Using LDA in CP2K, electron affinity and minimum direct gap were calculated for 11 films that contain gallium, and the table gives the results. All structures come from an earlier relaxation with PBE, a different method.

| crystal | crystal structure | film | electron affinity (eV) | minimum direct gap (eV) |
|---|---|---|---|---|
| Ga2SeS2(100) | Imm2 | 7.5 Å | 4.079 | 2.12 |
| GaAlN2(11-20) | P3m1 | 7.9 Å | 3.969 | 2.02 |
| GaCuSeS(010) | Cc | 3.9 Å | 3.893 | 1.99 |
| Ga5AsP4(100) | Imm2 | 3.9 Å | 3.885 | 1.77 |
| GaInAsP(100) | Pmn2_1 | 4.1 Å | 3.825 | 1.74 |
| Al3Ga2As5(11-20) | R3m | 8.1 Å | 4.173 | 1.48 |
| AlGaS3(001) | C2/m | 13.8 Å | 5.263 | 1.39 |
| AlGaInN3(11-20) | P3m1 | 9.9 Å | 4.736 | 0.94 |
| Ga6As5P(010) | Cm | 18.2 Å | 4.306 | 0.66 |
| Al4GaAsP4(010) | Cm | 5.9 Å | 5.251 | 0.56 |
| GaIn3Sb4(010) | Cm | 6.9 Å | 4.569 | 0.41 |

On the whole, the crystals with a larger minimum direct gap are those with a smaller electron affinity, with some exceptions. Against the trend, the electron affinity of Ga2SeS2(100) (4.079 eV) is larger than that of GaInAsP(100) (3.825 eV), even though the minimum direct gap of Ga2SeS2(100) is larger, 2.12 eV against 1.74 eV.

AlGaS3(001) shows the largest electron affinity here (5.263 eV), GaInAsP(100) the smallest (3.825 eV). Taking the 5 crystals that contain aluminium as one group, their mean electron affinity is 4.678 eV, against 4.093 eV for the rest.